## A data brief on point defects in crystals that contain titanium: defect formation energy and density of states near the Fermi level

Listed here are 9 point defects in crystals that contain titanium together with their defect formation energy and density of states near the Fermi level. The values come from PBEsol calculations run in ABINIT 10.8.3.

```
crystal,crystal structure,defect,defect formation energy (eV),DOS within 0.4 eV of the Fermi level (states/eV per atom)
TiTaB4,P6/mmm,"Ti vacancy, cell of 23 atoms",3.97,0.16
TiAl,WC type,"Ti vacancy, cell of 35 atoms",1.85,1.03
TiNbH4,R-3m,"Nb-on-Ti antisite, cell of 24 atoms",0.75,0.36
TiWBSe,P-6m2,"W vacancy, cell of 31 atoms",1.08,0.35
Ti3MoSi8,C222,"Si vacancy (next to 5 Si and 5 Ti), cell of 35 atoms",2.59,0.39
TiPt,Pmma,"Pt vacancy, cell of 31 atoms",1.43,1.02
Ti4AlGaC2,P-6m2,"Ga vacancy, cell of 31 atoms",2.85,0.48
TiSi2,Fddd,"Ti vacancy, cell of 35 atoms",4.13,0.41
TiAl2,Cmcm,"Al vacancy (next to 8 Al and 4 Ti), cell of 35 atoms",1.77,0.74
```

No clear trend links the density of states near the Fermi level to the defect formation energy in the data shown. The defect formation energy ranges from 0.75 eV for the Nb-on-Ti antisite in TiNbH4 to 4.13 eV for the Ti vacancy in TiSi2. The defects are neutral, and their energies are for atoms exchanged with the pure elements.